Listed below are the calculated formation energy and elastic constant C44 of 18 crystals that contain lithium. The calculations were done with PBEsol in VASP 6.6.1.

<table>
<tr><th>crystal</th><th>structure</th><th>formation energy (eV/atom)</th><th>C44 (GPa)</th></tr>
<tr><td>Li2CdSiS4</td><td>I-42m</td><td>−0.9856</td><td>21</td></tr>
<tr><td>LiCdPtSn</td><td>F-43m</td><td>−0.4966</td><td>57</td></tr>
<tr><td>Li3In</td><td>I4/mmm</td><td>−0.2520</td><td>31</td></tr>
<tr><td>Li2Ag2BrCl3</td><td>R3m</td><td>−1.0927</td><td>10</td></tr>
<tr><td>LiGaPb2O6</td><td>P-31m</td><td>−1.1962</td><td>54</td></tr>
<tr><td>LiInO2</td><td>I4_1/amd</td><td>−1.8130</td><td>70</td></tr>
<tr><td>Na3LiI4</td><td>P-43m</td><td>−1.3336</td><td>3</td></tr>
<tr><td>LiCdSb</td><td>P6_3mc</td><td>−0.3369</td><td>15</td></tr>
<tr><td>LiAgCl2</td><td>R3m</td><td>−1.1253</td><td>5</td></tr>
<tr><td>Li2MoO4</td><td>spinel</td><td>−2.2176</td><td>49</td></tr>
<tr><td>LiF</td><td>rock salt</td><td>−2.9775</td><td>62</td></tr>
<tr><td>LiZrAlPd</td><td>F-43m</td><td>−0.6512</td><td>96</td></tr>
<tr><td>Li2CdAg</td><td>F-43m</td><td>−0.2328</td><td>32</td></tr>
<tr><td>KLiCdTe2</td><td>I-4m2</td><td>−0.8268</td><td>4</td></tr>
<tr><td>LiPt7</td><td>Fm-3m</td><td>−0.2506</td><td>118</td></tr>
<tr><td>SrLi2Ga2</td><td>I4/mmm</td><td>−0.2977</td><td>14</td></tr>
<tr><td>RbLiSe</td><td>P4/nmm</td><td>−1.2004</td><td>11</td></tr>
<tr><td>Li2InPTe</td><td>P4/mmm</td><td>−0.4828</td><td>14</td></tr>
</table>

Among the crystals in the table, LiPt7 has the highest elastic constant C44 (118 GPa) and Na3LiI4 has the lowest elastic constant C44 (3 GPa). The elastic constant C44 does not follow the formation energy in any obvious way here. Although the formation energy of Li3In (−0.2520 eV/atom) is close to that of LiPt7 (−0.2506 eV/atom), the two differ clearly in elastic constant C44, with 31 GPa and 118 GPa. Whether all of these crystals can be made is not something these calculations show, and some exist only on paper.